Table of energy above the bulk and band gap for sheets that contain chlorine

Here are 10 sheets that contain chlorine with their energy above the bulk and band gap, calculated with r2SCAN+D3(BJ) using the unnamed code.

| crystal | form | energy above the bulk (J/m²) | band gap (eV) |
|---|---|---|---|
| Cu2WP2Cl2 | 3 layers | 0.44 | 0.000 |
| Sn2AsPCl2 | 3 layers | 0.35 | 0.000 |
| ZrTiP2Cl2 | single layer | 0.33 | 1.911 |
| TiClO | 2 layers | 0.31 | 0.000 |
| Ti4BrN4Cl3 | 2 layers | 0.28 | 0.698 |
| YZrCl2 | 2 layers | 0.27 | 0.000 |
| CuCl2 | 2 layers | 0.23 | 0.761 |
| NaNbCl6 | single layer | 0.22 | 2.620 |
| CdCl2 | 5 layers | 0.20 | 4.274 |
| AlCl3 | 4 layers | 0.20 | 5.936 |

There is a tendency for a higher energy above the bulk to come with a smaller band gap. Compare ZrTiP2Cl2 with YZrCl2. The energy above the bulk of ZrTiP2Cl2 is higher (0.33 J/m² against 0.27 J/m²), and still its band gap of 1.911 eV is larger than that of YZrCl2, which is 0.000 eV.